## The volume per atom and density of states near the Fermi level of crystals of space group Im-3m

The values in the table were not taken from experiment but calculated with LDA in SIESTA: they gave the volume per atom and density of states near the Fermi level of 7 crystals of space group Im-3m. Unlike the other columns, the mean atomic mass was not calculated but taken from the chemical formula.

\begin{tabular}{lrrr}
\hline
crystal & volume per atom (Å³) & mean atomic mass (u) & DOS within 0.2 eV of the Fermi level (states/eV per atom) \\
\hline
Ta3W5 & 15.9 & 182.76 & 0.44 \\
Nb3W5 & 16.0 & 149.74 & 0.43 \\
V3W5 & 14.3 & 134.00 & 0.50 \\
Ti3W5 & 15.2 & 132.85 & 1.21 \\
Fe4Co3Pt & 11.4 & 74.41 & 1.21 \\
Fe7W & 11.1 & 71.84 & 0.65 \\
Fe4Co3Ni & 10.7 & 57.36 & 1.16 \\
\hline
\end{tabular}

When the crystals were compared by mean atomic mass and by volume per atom, a higher mean atomic mass was mostly matched by a larger volume per atom. One exception was Ta3W5. Its mean atomic mass of 182.76 u was higher than the 149.74 u of Nb3W5, but its volume per atom of 15.9 Å³ was smaller than the 16.0 Å³ of Nb3W5.